Using VASP with mBJ, we obtained the effective electron mass and minimum direct gap of 12 crystals that contain sodium, listed in the table below. Structures used here come from earlier relaxations with r2SCAN. The mean atomic mass column is computed from the chemical formula alone.

\begin{tabular}{lrrrr}
\hline
crystal & structure & electron mass (mₑ) & mean atomic mass (u) & minimum direct gap (eV) \\
\hline
NaAlSi2O6 & C2/c & 0.489 & 20.2 & 7.762 \\
NaLaPb2O6 & I-42m & 0.269 & 67.2 & 0.709 \\
Na3TaO8 & I-42m & 5.092 & 31.5 & 5.649 \\
NaCdAgSiS4 & I-4 & 0.349 & 49.9 & 3.096 \\
NaZr2BiO6 & P4mm & 1.116 & 51.0 & 4.163 \\
NaSrHfNbO6 & F-43m & 0.679 & 47.8 & 3.585 \\
Na2CO3 & P6\_3/mmc & 2.574 & 17.7 & 7.421 \\
Na4HgAs2 & R-3m & 0.282 & 63.2 & 1.806 \\
NaAg7O4 & R-3m & 1.019 & 70.2 & 1.065 \\
NaSn2BiO6 & P4mm & 0.318 & 56.5 & 3.375 \\
Na2La2Si3O10 & I4/mmm & 4.591 & 33.4 & 4.194 \\
KNaH4N2 & Pm & 0.616 & 11.8 & 4.862 \\
\hline
\end{tabular}

In most pairs of crystals, the one with the higher mean atomic mass has the smaller minimum direct gap. An exception appears between NaAlSi2O6 (mean atomic mass 20.2 u, minimum direct gap 7.762 eV) and KNaH4N2 (mean atomic mass 11.8 u, minimum direct gap 4.862 eV). The mean atomic mass is higher for NaAlSi2O6, but its minimum direct gap is larger. The minimum direct gap spans from 0.709 eV for NaLaPb2O6 to 7.762 eV for NaAlSi2O6.